This table gives calculated band gaps for 10 crystals that contain oxygen. The method is TPSS, and the calculations were done in VASP. The structures were relaxed with a different method, PBEsol, before these calculations. The mean atomic mass comes from the formula alone, not from the calculations.

| crystal | structure | band gap (eV) | mean atomic mass (u) |
|---|---|---|---|
| ScTaGeO | P-6m2 | 0.0 | 78.6 |
| Ag6AsPO8 | P23 | 0.0 | 55.1 |
| AlGaSiO | P3m1 | 0.0 | 35.2 |
| SrZrFe2O6 | P4/mmm | 0.0 | 38.7 |
| Mg3CdO4 | Pm-3m | 1.2 | 31.2 |
| WO3 | P2_1/c | 1.4 | 58.0 |
| ZrSnPb2O6 | I4mm | 2.4 | 72.0 |
| BaSrTiSnO6 | Pmmm | 2.9 | 48.8 |
| Ba3Zr2O7 | I4/mmm | 3.3 | 58.9 |
| ZrHfGeSnO8 | I-4 | 3.6 | 49.1 |

Of the crystals listed, 3 contain tin. Their mean band gap is 3.0 eV, while the remaining crystals average 0.8 eV. No clear trend links the mean atomic masses to the band gaps in these data.